The table lists the minimum direct gaps of 7 crystals of space group P3m1, calculated with mBJ in VASP. Structural relaxation preceded these calculations and was performed with PBE. The column of mean atomic mass depends only on the formula of each crystal, not on the calculations.

```
crystal,minimum direct gap (eV),mean atomic mass (u)
CdHgSeS,0.79,106
ZnCd3Te2Se2,1.42,102
ZnIn6SnN8,0.41,62
Si5Sn,0.86,43
GaInBN3,1.56,40
YScAlN3,2.39,34
ScGaBN3,3.34,28
```

A higher mean atomic mass tends to accompany a smaller minimum direct gap, though not in every case. CdHgSeS departs from this tendency: its mean atomic mass is higher than that of ZnIn6SnN8 (106 u against 62 u), yet its minimum direct gap is larger (0.79 eV against 0.41 eV). The 4 crystals in the table that contain nitrogen differ in mean minimum direct gap from the others: 1.93 eV compared with 1.02 eV.